Formation energy, net spin moment per atom outside the frozen 4f shells and volume per atom for a set of crystals that contain erbium

For 10 crystals that contain erbium, the formation energy, net spin moment per atom outside the frozen 4f shells and volume per atom were calculated with PBE+U using VASP. The results are given below. The mean atomic mass in the table is taken from the chemical formula, not from the calculations.

| crystal | structure | formation energy (eV/atom) | net moment per atom, without frozen 4f (μB) | volume per atom (Å³) | mean atomic mass (u) |
|---|---|---|---|---|---|
| Eu2ErRh2Ge2 | Pbcm | -0.733 | 2.01 | 22.5 | 117.5 |
| EuEr2Pt2 | P4/mbm | -0.948 | 1.49 | 24.3 | 175.3 |
| GdEr2OsGe3 | Cmcm | -0.687 | 1.07 | 20.9 | 128.6 |
| Gd2ErRh13C2 | P6/mmm | -0.270 | 0.81 | 15.8 | 102.4 |
| KErMnO4 | P4/nmm | -2.611 | 0.43 | 13.1 | 46.5 |
| BaErVO4 | P2_12_12_1 | -3.072 | 0.29 | 17.3 | 59.9 |
| SrErFe4O7 | C2 | -2.229 | 0.00 | 13.8 | 45.4 |
| GdEr2Al2 | Pnnm | -0.312 | 0.00 | 25.7 | 109.1 |
| ErMn2F8 | I-42m | -3.404 | 0.00 | 12.8 | 39.0 |
| ErVO3 | Pnma | -3.315 | 0.00 | 11.5 | 53.2 |

Of the crystals listed, Gd2ErRh13C2 has the highest formation energy (-0.270 eV/atom) and ErMn2F8 the lowest formation energy (-3.404 eV/atom). In most cases, a larger volume per atom goes with a higher formation energy. The tendency does not hold for EuEr2Pt2 and Gd2ErRh13C2. The volume per atom of EuEr2Pt2 is larger, 24.3 Å³ against 15.8 Å³, but its formation energy, -0.948 eV/atom, is lower than that of Gd2ErRh13C2, -0.270 eV/atom.